## The Young's modulus, bulk modulus and transverse speed of sound of crystals of space group P4/mmm

For 18 crystals of space group P4/mmm, the table gives the Young's modulus, bulk modulus and transverse speed of sound. These are calculated values, obtained with PBEsol in VASP 6.6.1.

```
crystal    Young's modulus (GPa)  bulk modulus (GPa)  transverse speed of sound (km/s)
ZrMoCN                     442.6                 299                              4.69
Li5MoP2N                   141.2                  88                              4.30
Al5CuWMo                   266.8                 160                              3.98
HfTiPC                     297.4                 183                              3.89
Y2PS                       161.0                  98                              3.73
BaSrHf2O6                  264.7                 174                              3.64
TaCo6W                     409.9                 291                              3.51
Mg4SiSn                     82.6                  50                              3.41
BaHf2SnO6                  239.1                 177                              3.34
Co2AgMo                    214.2                 237                              2.75
BaSrH4                      52.3                  34                              2.47
Re3W                       340.0                 378                              2.47
MnPt                       198.2                 176                              2.29
Ta3GaRu2                   198.9                 208                              2.28
La2BiSb                     75.4                  55                              2.01
BaPbF4                      66.2                  70                              1.96
SrPb                        51.0                  33                              1.65
Ag3Au                       96.0                 132                              1.64
```

Crystals with a higher bulk modulus mostly have a higher Young's modulus as well, though the trend is not strict. One exception is Ta3GaRu2, with a bulk modulus of 208 GPa and a Young's modulus of 198.9 GPa, compared with Al5CuWMo, with a bulk modulus of 160 GPa and a Young's modulus of 266.8 GPa. Its bulk modulus is higher, but its Young's modulus is lower. The 3 crystals that contain tungsten have a mean bulk modulus of 276 GPa, and the others one of 134 GPa.